**Computed net spin moments per atom for crystals of three elements**

We calculated the net spin moments per atom of 14 crystals of three elements with LDA, using VASP, and collected the results in the table below. All structures had been relaxed with PBEsol before these calculations. The mean atomic mass is not a calculated result. It follows from the formula.

```
crystal    structure  mean atomic mass (u)  net moment per atom (μB)
MnFe6Co         Amm2                    56                     1.941
FeCo2Ni       P4/mmm                    58                     1.523
Fe3NiN         Pm-3m                    48                     1.218
FeNi6Pt       P4/mmm                    75                     0.817
Mn2PtIr         C2/m                   124                     0.624
Fe2SiGe        P-6m2                    53                     0.525
Mn2SiGe         P2_1                    53                     0.445
V2FeO6          C2/m                    28                     0.445
CoNiCu2         P3m1                    61                     0.423
CoNi2Cu2         R3m                    61                     0.412
TaCo3Cu2          Cm                    81                     0.326
Ta4Co7Ge6      Im-3m                    92                     0.194
TiVO4           Cmmm                    27                     0.165
BaFe2Se4        I4/m                    81                     0.000
```

The mean atomic mass and the net spin moment per atom show no clear relation in this table. MnFe6Co has the largest net spin moment per atom in the table, at 1.941 μB. BaFe2Se4 has the smallest net spin moment per atom, at 0.000 μB. The mean net spin moment per atom is 0.924 μB among the 7 crystals that contain iron and 0.370 μB among the others.